Computed volume per atom and density for a set of crystals of space group P4mm

The table lists the volume per atom and density of 11 crystals of space group P4mm, calculated with PBE+D3(BJ) in Quantum ESPRESSO 7.5. The mean atomic mass is not a computed result. It follows from the chemical formula.

| crystal | volume per atom (Å³) | density (g/cm³) | mean atomic mass (u) |
|---|---|---|---|
| Ag2IBr | 27.722 | 6.3 | 105.6 |
| Au2ICl | 25.186 | 9.2 | 139.1 |
| Ag2ICl | 25.137 | 6.2 | 94.5 |
| Cu2ICl | 21.445 | 5.6 | 72.4 |
| MgSnO2 | 17.101 | 4.2 | 43.8 |
| ZnSnO2 | 16.747 | 5.4 | 54.0 |
| GaInO2 | 15.259 | 5.9 | 54.1 |
| AgBiO2 | 15.156 | 9.6 | 87.2 |
| AuSbO2 | 14.720 | 9.9 | 87.7 |
| AgAsO2 | 13.105 | 6.8 | 53.7 |
| LiAsO2 | 11.887 | 4.0 | 28.5 |

The mean atomic mass and the density broadly increase together across the table. Compare Ag2IBr and AgBiO2. The mean atomic mass is higher for Ag2IBr (105.6 u) than for AgBiO2 (87.2 u), while the density is lower for Ag2IBr (6.3 g/cm³) than for AgBiO2 (9.6 g/cm³).

With a volume per atom of 27.722 Å³ against 15.156 Å³ for AgBiO2, Ag2IBr is the less dense of the two. Its heavier atoms do not offset this. Density is the ratio of mean atomic mass to volume per atom. The density ranges from 4.0 g/cm³ for LiAsO2 to 9.9 g/cm³ for AuSbO2. The series Cu2ICl 5.6 g/cm³, Ag2ICl 6.2 g/cm³, Au2ICl 9.2 g/cm³ shows a steady rise in density down the group.